Using MACE 0.3.16, the outward shift of the neighbours, defect formation energy and maximum shift of a host atom of the 14 nitrogen vacancies collected in this table were computed with MACE-MPA-0.

\begin{tabular}{lrrrrr}
\hline
crystal & crystal structure & defect & mean outward shift of neighbours (Å) & defect formation energy (eV) & max. shift of a host atom (Å) \\
\hline
HfTaCN & R3m & N vacancy, cell of 27 atoms & 0.017 & 2.70 & 0.03 \\
Hf4AlN3 & P6\_3/mmc & N vacancy (site 1 of 2), cell of 47 atoms & 0.033 & 3.66 & 0.05 \\
Zr2Hf3N5 & R-3m & N vacancy (site 1 of 3), cell of 29 atoms & 0.044 & 3.13 & 0.05 \\
ZrHfN2 & P-3m1 & N vacancy (next to 6 Zr), cell of 35 atoms & 0.044 & 2.90 & 0.06 \\
ZrTi2N3 & P-3m1 & N vacancy (next to 3 Ti and 3 Zr), cell of 23 atoms & 0.038 & 2.80 & 0.07 \\
ScAl3N4 & Pmm2 & N vacancy (next to 2 Al and 2 Sc), cell of 31 atoms & -0.026 & 4.09 & 0.07 \\
AlGa5N6 & P3m1 & N vacancy (site 4 of 6), cell of 47 atoms & -0.068 & 3.47 & 0.08 \\
Si3Ge3N8 & Pm & N vacancy (site 4 of 8), cell of 27 atoms & -0.038 & 4.69 & 0.08 \\
Zr2CN & R-3m & N vacancy, cell of 27 atoms & 0.077 & 3.35 & 0.08 \\
Ge2SiN4 & I-42d & N vacancy, cell of 27 atoms & -0.055 & 2.51 & 0.14 \\
SiGe5N8 & Pm & N vacancy (site 6 of 8), cell of 27 atoms & -0.120 & 1.92 & 0.17 \\
Ge5SnN8 & Pm & N vacancy (site 7 of 8), cell of 27 atoms & -0.113 & 1.78 & 0.19 \\
TiSiN2O & P2\_1 & N vacancy (next to 1 Si and 2 Ti), cell of 29 atoms & -0.132 & 3.26 & 0.31 \\
GaAl3N4 & Pm-3m & N vacancy (next to 4 Al and 2 Ga), cell of 31 atoms & -0.015 & 3.80 & 0.66 \\
\hline
\end{tabular}

For these entries, knowing the outward shift of the neighbours does not allow the defect formation energy to be judged in any clear way. The defects are neutral, and their energies refer to atoms exchanged with the pure elements.